Below are the maximum atomic spin moment and gap between filled and empty levels for 11 arsenic-doped crystals that contain oxygen. All values are my own calculations, done with PBEsol in GPAW 26.7.0.

\begin{tabular}{lrrrr}
\hline
crystal & crystal structure & defect & max. spin moment of an atom (μB) & gap between filled and empty levels (eV) \\
\hline
BiFeO3 & R3c & As-doped, cell of 30 atoms & 3.609 & 0.10 \\
La2TaNbO8 & C2 & As-doped, cell of 24 atoms & 0.271 & 0.31 \\
SiO2 & C2 & As-doped, cell of 24 atoms & 0.320 & 1.02 \\
YTaO4 & P2/c & As-doped, cell of 24 atoms & 0.239 & 0.17 \\
SnO2 & I4\_1/amd & As-doped, cell of 30 atoms & 0.306 & 0.00 \\
LaCO & C2/m & As-doped, cell of 24 atoms & 0.131 & 0.00 \\
ZnO & wurtzite & As-doped, cell of 36 atoms & 0.209 & 0.00 \\
Mg4ZnO5 & C2/m & As-doped, cell of 30 atoms & 0.263 & 0.20 \\
Ti3SiO8 & P-4m2 & As-doped, cell of 24 atoms & 0.287 & 0.32 \\
MgO & rock salt & As-doped, cell of 32 atoms & 0.258 & 0.00 \\
Na14Mn2O9 & P-3 & As-doped, cell of 25 atoms & 3.709 & 0.00 \\
\hline
\end{tabular}

I see no clear relation between maximum atomic spin moment and gap between filled and empty levels in this table.